Below are 10 crystals of three elements with their formation energy, Poisson's ratio and volume per atom. The values come from calculations with SevenNet-0, run in SevenNet 0.13.0.

| crystal | structure | formation energy (eV/atom) | Poisson's ratio | volume per atom (Å³) |
|---|---|---|---|---|
| AlNiCu | P3m1 | −0.209 | 0.36 | 12.5 |
| Mn2NiIr | C2/m | −0.009 | 0.40 | 11.6 |
| Ag4B3C | P-6m2 | 0.394 | 0.42 | 12.6 |
| Co7Rh3Ru2 | P321 | 0.100 | 0.40 | 12.3 |
| ZnHgSe2 | P3m1 | −0.438 | 0.36 | 27.2 |
| Li2InCd | Heusler | −0.288 | 0.35 | 18.7 |
| Mn2FeIr | Heusler | −0.084 | 0.40 | 13.0 |
| Sn4As3P | Pm-3m | −0.057 | 0.25 | 24.0 |
| Li2MgAg | P4/mmm | −0.173 | 0.37 | 18.1 |
| Zr3HfO8 | P1 | −3.431 | 0.29 | 12.1 |

At 0.42, the Poisson's ratio of Ag4B3C is the highest here. The Poisson's ratio of Sn4As3P, 0.25, is the lowest. In general, the higher the formation energy, the higher the Poisson's ratio. One exception is Sn4As3P against ZnHgSe2. Sn4As3P has the higher formation energy (−0.057 eV/atom against −0.438 eV/atom), but its Poisson's ratio is lower: 0.25 against 0.36.